# Films with (111) faces: density of states near the Fermi level and work function

We calculated the density of states near the Fermi level and work function of 15 films with (111) faces with r2SCAN, using VASP. The results are summarized in the table. The structures used here come from an earlier relaxation with PBEsol.

```
crystal         crystal structure                     film  DOS within 0.2 eV of the Fermi level (states/eV per atom)  work function (eV)
TiPt3(111)                      –   9 Å, Pt at the surface                                                        0.5               5.301
Ti2Pt3Ir3(111)                  –   9 Å, Ir at the surface                                                        0.8               5.278
Ni3Pt2Si4(111)                  –   9 Å, Pt at the surface                                                        0.4               5.115
Ta3Cu(111)             Cu3Au type                    7.0 Å                                                        1.0               4.673
ScIr3(111)             Cu3Au type                    6.7 Å                                                        0.9               4.604
NiSi2(111)                      –   9 Å, Si at the surface                                                        0.3               4.567
IrSn2(111)               fluorite                    7.3 Å                                                        0.5               4.551
MnCr6(111)                      –  11 Å, Mn at the surface                                                        0.7               4.462
ScAl3(111)             Cu3Au type                   14.1 Å                                                        0.4               4.393
Ga2Au(111)           antifluorite                    7.0 Å                                                        0.4               4.276
Nb5Cd9Pb6(111)                  –  12 Å, Pb at the surface                                                        0.6               3.866
Ta(111)                         –  13 Å, Ta at the surface                                                        1.2               3.749
Mg3Sc(111)             Cu3Au type                    7.8 Å                                                        0.8               3.744
Fe(111)                         –   7 Å, Fe at the surface                                                        0.7               3.654
CaCd3(111)             Cu3Au type                    7.9 Å                                                        0.5               3.369
```

- The largest work function in the table belongs to TiPt3(111), at 5.301 eV, and the smallest to CaCd3(111), at 3.369 eV.
- In this table, the density of states near the Fermi level and the work function show no clear relation to each other.
- Of the crystals listed, 3 contain platinum. Their mean work function is 5.231 eV, compared with 4.159 eV for the others.